The following table holds calculated gap between filled and empty levels and maximum atomic spin moment for 12 point defects in crystals that contain oxygen. We run all calculations with PBE0 in VASP 6.6.1. We relax the crystal structures with PBEsol before these calculations.

| crystal | crystal structure | defect | gap between filled and empty levels (eV) | max. spin moment of an atom (μB) |
|---|---|---|---|---|
| LuScTa2O8 | P2 | Ta interstitial, cell of 25 atoms | 1.76 | 0.284 |
| Hf3TiO8 | I-42m | F interstitial, cell of 25 atoms | 3.75 | 0.474 |
| BaO2 | I4/mmm | Lu-doped, cell of 24 atoms | 3.74 | 0.493 |
| ZnIn4CdO8 | F-43m | In vacancy, cell of 27 atoms | 0.00 | 0.510 |
| Zn2Al3GaO8 | Cm | Zn vacancy (site 1 of 2), cell of 27 atoms | 1.32 | 0.545 |
| HfTiO4 | Pmc2_1 | In-doped, cell of 24 atoms | 1.76 | 0.561 |
| Sr2HfTiO6 | I4/m | 8.33% N | 0.00 | 0.601 |
| Ta3VO10 | Pm | 10% F | 2.08 | 1.014 |
| RbAgO | I4/mmm | Co-doped, cell of 36 atoms | 2.89 | 1.956 |
| ZnCr2O4 | spinel | O vacancy, cell of 27 atoms | 3.93 | 2.950 |
| ScFeBi2O6 | R3 | Fe-on-Bi antisite (site 2 of 2), cell of 30 atoms | 3.51 | 4.209 |
| MnO | R-3m | O vacancy, −3.6% biaxial strain in the (0001) plane, cell of 27 atoms | 3.19 | 4.499 |

At the top of the range for maximum atomic spin moment stands the O vacancy in MnO with 4.499 μB. At the bottom stands the Ta interstitial in LuScTa2O8 with 0.284 μB. Across the table, gap between filled and empty levels and maximum atomic spin moment vary without a clear pattern between them.